We use VASP 6.6.1 to calculate, with rev-vdW-DF2, the densities of states near the Fermi level of 20 crystals of space group R3m that contain tellurium. The table collects the results. The mean atomic mass does not come from the calculations. It follows from the formula.

```
crystal      mean atomic mass (u)  DOS within 0.2 eV of the Fermi level (states/eV per atom)
NiPb3Te4                    148.8                                                      0.700
ZrPbTe3                     136.2                                                      0.327
CdSnPbTe4                   135.5                                                      0.599
GaBiSb2Te6                  128.8                                                      0.196
VSnBiTe4                    127.0                                                      0.513
In3SbTe6                    123.2                                                      0.317
In3BiTe4Se2                 122.2                                                      0.248
Cd4SnTe4S                   111.1                                                      0.248
NiPd3Te4                    111.0                                                      0.538
Ga3SbTe6                    109.7                                                      0.438
CdSnTeSe                    109.4                                                      0.161
Ga3BiTe4Se2                 108.6                                                      0.312
GaInGe2Te5                  107.5                                                      0.297
ScInGeTe4                   106.1                                                      0.349
CrPtTeS                     101.7                                                      0.501
Sc2Ge2Te5                    97.0                                                      0.211
ZnSiTe3                      95.3                                                      0.496
In2GeTe2S2                   88.8                                                      0.515
BeGeTeC                      55.3                                                      0.530
B2TeC                        40.3                                                      0.209
```

The density of states near the Fermi level ranges from 0.161 states/eV per atom for CdSnTeSe to 0.700 states/eV per atom for NiPb3Te4. We see no clear link between the mean atomic mass and the density of states near the Fermi level here. For ZrPbTe3 and CdSnPbTe4, the mean atomic mass is almost equal at 136.2 u and 135.5 u, whereas the density of states near the Fermi level comes to 0.327 states/eV per atom and 0.599 states/eV per atom.